### Point defects in crystals that contain tin: outward shift of the neighbours and maximum shift of a host atom

Calculations with GFN1-xTB in tblite gave the outward shift of the neighbours and maximum shift of a host atom of the 19 point defects in crystals that contain tin listed here.

| crystal | crystal structure | defect | mean outward shift of neighbours (Å) | max. shift of a host atom (Å) |
|---|---|---|---|---|
| Si4SnC5 | P3m1 | Sn-on-Si antisite (site 4 of 4), cell of 30 atoms | 0.199 | 0.20 |
| Si7Sn | R3m | Sn-on-Si antisite (site 4 of 7), cell of 32 atoms | 0.179 | 0.20 |
| SiGeSn2 | R3m | Sn-on-Si antisite, cell of 28 atoms | 0.171 | 0.18 |
| Si4GeSn | Imm2 | Sn-on-Ge antisite, cell of 30 atoms | 0.147 | 0.15 |
| Ge7Sn | Pmm2 | Sn-on-Ge antisite (site 1 of 7), cell of 32 atoms | 0.134 | 0.15 |
| Si5GeSn2 | R3m | Sn-on-Ge antisite, cell of 32 atoms | 0.123 | 0.18 |
| Si2Ge3Sn | P3m1 | Ge-on-Si antisite (site 1 of 2), cell of 24 atoms | 0.033 | 0.06 |
| SiGe2Sn | P3m1 | Ge-on-Sn antisite (next to 4 Ge), cell of 32 atoms | -0.136 | 0.19 |
| Si3Ge3Sn2 | Pm | Ge-on-Sn antisite (site 1 of 2), cell of 32 atoms | -0.158 | 0.18 |
| Si3Sn | P-3m1 | Si-on-Sn antisite, cell of 32 atoms | -0.193 | 0.27 |
| Ge5Sn3 | R3m | Sn vacancy (site 1 of 3), cell of 31 atoms | -0.293 | 0.45 |
| SiSn | R3m | Si-on-Sn antisite (site 3 of 5), cell of 30 atoms | -0.310 | 0.54 |
| SiGe3Sn4 | Pm | Sn vacancy (site 1 of 4), cell of 31 atoms | -0.325 | 0.38 |
| Si4Ge5Sn | I-4 | Ge vacancy (next to 4 Si), cell of 39 atoms | -0.335 | 0.36 |
| Si3Ge4Sn | R3m | Sn vacancy, cell of 31 atoms | -0.344 | 0.51 |
| SiGe4Sn3 | P3m1 | Sn vacancy (site 1 of 3), cell of 31 atoms | -0.349 | 0.42 |
| Ge9Sn | Cm | Ge vacancy (site 7 of 9), cell of 29 atoms | -0.542 | 2.13 |
| Si5Sn | P2/m | Sn vacancy, cell of 23 atoms | -0.634 | 1.25 |
| SiGeSn | P3m1 | Ge vacancy (next to 4 Sn), cell of 23 atoms | -0.683 | 0.77 |

The largest outward shift of the neighbours was calculated for the Sn-on-Si antisite in Si4SnC5, at 0.199 Å, and the smallest outward shift of the neighbours for the Ge vacancy in SiGeSn, at -0.683 Å. Crystals with a larger maximum shift of a host atom tended to have a smaller outward shift of the neighbours. Compared with the Ge-on-Si antisite in Si2Ge3Sn, the Sn-on-Si antisite in Si4SnC5 had a larger maximum shift of a host atom, 0.20 Å against 0.06 Å, but a larger outward shift of the neighbours, 0.199 Å against 0.033 Å, contrary to the tendency.